Table of mean nearest-neighbour distance and density for crystals with the fluorite structure

For 12 crystals with the fluorite structure I have put together the mean nearest-neighbour distance and density below. None of these numbers are measured. They come from PBEsol calculations run in CP2K 2026.2. Unlike the other columns, the mean atomic mass is simply worked out from the formula and is not a computed result.

```
crystal,mean atomic mass (u),mean nearest-neighbour distance (Å),density (g/cm³)
AgSn2,115,2.93,7.4
PdSn2,115,2.84,8.1
PbCl2,93,3.03,5.4
CoMo2,84,2.46,9.1
PbF2,82,2.59,7.6
TaAl2,78,2.70,6.4
TiBr2,69,2.84,4.9
CeO2,57,2.35,7.2
NbAl2,49,2.69,4.1
SrF2,42,2.51,4.3
CoSi2,38,2.31,5.1
TiAl2,34,2.67,2.9
```

The density is highest for CoMo2 (9.1 g/cm³) and lowest for TiAl2 (2.9 g/cm³). As a rough guide, the crystals whose density is higher are mostly also the ones whose mean atomic mass is higher. The tendency does not hold for CoMo2 and AgSn2. Although CoMo2 has a higher density (9.1 g/cm³ against 7.4 g/cm³), its mean atomic mass (84 u) is lower than that of AgSn2 (115 u). AgSn2 has the heavier atoms, yet it is the less dense of the two. That is because its volume per atom is larger: 25.946 Å³ for AgSn2 compared with 15.296 Å³ for CoMo2. Since density is mean atomic mass divided by volume per atom, this is enough to account for it.